# Computed band gap, ionisation energy and electron affinity across films with (010) faces

Here are calculated values for 6 films with (010) faces, covering band gap, ionisation energy and electron affinity, obtained with PBEsol using GPAW 26.7.0.

| crystal | crystal structure | film | band gap (eV) | ionisation energy (eV) | electron affinity (eV) |
|---|---|---|---|---|---|
| ZrO2(010) | P2_1/c | 10.4 Å | 2.086 | 3.6 | 1.498 |
| Sc2S3(010) | C2/m | 5.5 Å | 1.408 | 5.3 | 3.886 |
| Ca2Si2As3Br3(010) | Cm | 6.2 Å | 1.369 | 5.3 | 3.966 |
| TaNbO5(010) | Cm | 3.8 Å | 2.738 | 6.8 | 4.024 |
| HfSnO4(010) | – | 10 Å, O at the surface | 1.349 | 7.0 | 5.652 |
| CaF2(010) | – | 7 Å, F at the surface | 6.645 | 7.9 | 1.214 |

Looking at the band gap, the extremes are CaF2(010) at 6.645 eV and HfSnO4(010) at 1.349 eV. Crystals with a larger electron affinity tend to have a smaller band gap, though the trend is not strict. One pair that goes against the trend is TaNbO5(010) and Sc2S3(010). The electron affinity is 4.024 eV for TaNbO5(010) and 3.886 eV for Sc2S3(010), while the band gap is 2.738 eV and 1.408 eV, so the band gap of TaNbO5(010) is larger despite its larger electron affinity.